# Maximum zone-centre phonon frequency without LO shift, elastic constant C12 and elastic constant C33 of crystals of space group R-3m: calculated values

This table holds calculated maximum zone-centre phonon frequency without LO shift, elastic constant C12 and elastic constant C33 for 16 crystals of space group R-3m. The calculations used PBEsol and were run in VASP.

```
crystal,"max. phonon at Γ, no LO shift (cm⁻¹)",C12 (GPa),C33 (GPa)
AgBiTe2,117.1,43.0,75
TlSbTe2,134.1,17.1,46
LaTlS2,237.6,28.5,64
AgBiS2,250.6,64.0,88
BaHgSe2,254.8,19.0,55
ZnPbS2,269.5,65.7,124
CsCrS2,306.4,31.9,116
Al3Ag,316.2,63.6,139
P,344.0,54.4,82
ScAuS2,418.5,35.1,267
BaGeF6,600.2,42.7,125
MgZrN2,626.9,100.1,348
Ga3InCd2O8,656.5,114.0,302
TaNbC2,672.5,166.3,574
HfTaC2,715.3,142.3,552
Hf3Ge3N8,787.9,127.0,418
```

Crystals with a higher elastic constant C33 mostly have a higher maximum zone-centre phonon frequency without LO shift as well. Against this trend, ZnPbS2 has a maximum zone-centre phonon frequency without LO shift of 269.5 cm⁻¹, which is lower than the 344.0 cm⁻¹ of P, although its elastic constant C33 of 124 GPa is higher than the 82 GPa of P. AgBiTe2 and BaHgSe2 likewise do not follow the tendency. With 75 GPa against 55 GPa, AgBiTe2 has the higher elastic constant C33, while its maximum zone-centre phonon frequency without LO shift, 117.1 cm⁻¹, is lower than the 254.8 cm⁻¹ of BaHgSe2. For ZnPbS2 the maximum zone-centre phonon frequency without LO shift is 269.5 cm⁻¹ and for BaGeF6 it is 600.2 cm⁻¹, a clear difference, even though their elastic constant C33 values, 124 GPa and 125 GPa, are nearly the same.